Below are the calculated density of states near the Fermi level and volume per atom of 11 crystals that contain titanium. The calculations used PBE as implemented in VASP 6.6.1. The mean atomic mass is not a result of the calculations, but follows directly from the chemical formula.

```
crystal,mean atomic mass (u),DOS within 0.2 eV of the Fermi level (states/eV per atom),volume per atom (Å³)
Ti3VCN3 (Amm2),31.07,0.432,9.5
HfTiMo2CN3 (P3m1),59.04,0.698,10.7
Ti2TaNbC4 (P4/mmm),52.20,0.317,10.8
TiVPb2O6 (P4/mmm),60.92,0.220,12.2
SrTiNbSnO6 (F-43m),44.31,0.268,12.9
Sr2TiTaO6 (P4/mmm),50.01,0.221,12.9
HfTi3CN (Amm2),58.02,0.577,13.6
TiVSiGe (Pmm2),49.88,0.661,14.8
TiNbSi3Ge (C2),49.61,0.274,14.9
TiCoSi2Ge2 (R3m),51.37,0.377,15.7
Ti2SiGe3 (Cm),56.95,0.568,18.1
```

The density of states near the Fermi level and the mean atomic mass vary largely independently of one another across the table. The mean density of states near the Fermi level is 0.236 states/eV per atom for the 3 crystals that contain oxygen and 0.488 states/eV per atom for all other entries. Of all the entries, HfTiMo2CN3 reaches the highest density of states near the Fermi level and TiVPb2O6 the lowest, with 0.698 states/eV per atom and 0.220 states/eV per atom respectively.

It is worth remembering that PBE usually overestimates volumes slightly, and the densities therefore come out slightly low. The calculations describe the crystals as given, but they cannot show whether each one can be made, and some have so far existed only on paper.